The table lists the maximum zone-centre phonon frequency without LO shift and elastic constant C33 of 19 crystals that contain oxygen, all calculated with MACE-MPA-0 in MACE 0.3.16.

```
crystal     structure  max. phonon at Γ, no LO shift (cm⁻¹)  C33 (GPa)
Zr4HfO10         I4/m                                   628        523
Al3InO6            R3                                   692        339
KLaTi2O6       P4/mmm                                   735        320
ZrTi2N2O         I4mm                                   545        314
SrTi3O6        P4/mmm                                   722        304
La2TiGaO6      P4/mmm                                   627        292
Mn2CdSiO6       P-3m1                                   666        289
Ba2ZrNbO6      P4/mmm                                   586        279
ZrO2         P4_2/nmc                                   598        276
LaAlGa2O6          R3                                   676        263
Y2PdO4         I4/mmm                                   653        228
Hf4Al2CO        P-3m1                                   473        215
Sr2RuPbO6      P4/mmm                                   725        210
LaGdCuO4         I4mm                                   483        210
MgZn2Cu2O5        R3m                                   530        191
GaCuSO           P3m1                                   376        134
SrGeCO           P3m1                                   491         73
Cs2Rb2Br2O     I4/mmm                                   244         30
RbAg3O2         P-3m1                                   501          7
```

Crystals with a higher maximum zone-centre phonon frequency without LO shift tend to have a higher elastic constant C33 as well. Not every pair fits, however. Compared with ZrTi2N2O, Sr2RuPbO6 has the higher maximum zone-centre phonon frequency without LO shift, 725 cm⁻¹ against 545 cm⁻¹, and still its elastic constant C33 of 210 GPa is lower than the 314 GPa of ZrTi2N2O. For Zr4HfO10 and La2TiGaO6, the maximum zone-centre phonon frequencies without LO shift nearly agree at 628 cm⁻¹ and 627 cm⁻¹, while the elastic constants C33, 523 GPa and 292 GPa, are clearly apart.